None of the values in this table are measured. The distance to the site's neighbours and change in volume per atom of these 8 point defects in crystals that contain indium come from SevenNet-0 calculations carried out in SevenNet.

```
crystal      crystal structure                      defect  mean distance to neighbours (Å)  change in volume (%)
Y2Al2GaInN6                 P1                    16.7% Ti                            1.966                -2.261
AlInO3                    Imma                     8.33% N                            2.084                 1.144
AlGa2InP4                   Cm                      25% Ge                            2.446                 0.434
Al2In3As5                 Imm2  Mg-doped, cell of 30 atoms                            2.609                -0.406
InCo3SnS2                 R-3m  Sb-doped, cell of 28 atoms                            2.651                -0.265
In5AsP4                    R3m                       25% S                            2.670                 1.854
InSb                  wurtzite                    6.25% Cd                            2.852                -0.426
InHg                      R-3m                      25% Zn                            3.094                -4.126
```

The change in volume per atom runs from -4.126 % for InHg with 25% Zn up to 1.854 % for In5AsP4 with 25% S. Knowing the change in volume per atom of a crystal here tells you little about its distance to the site's neighbours.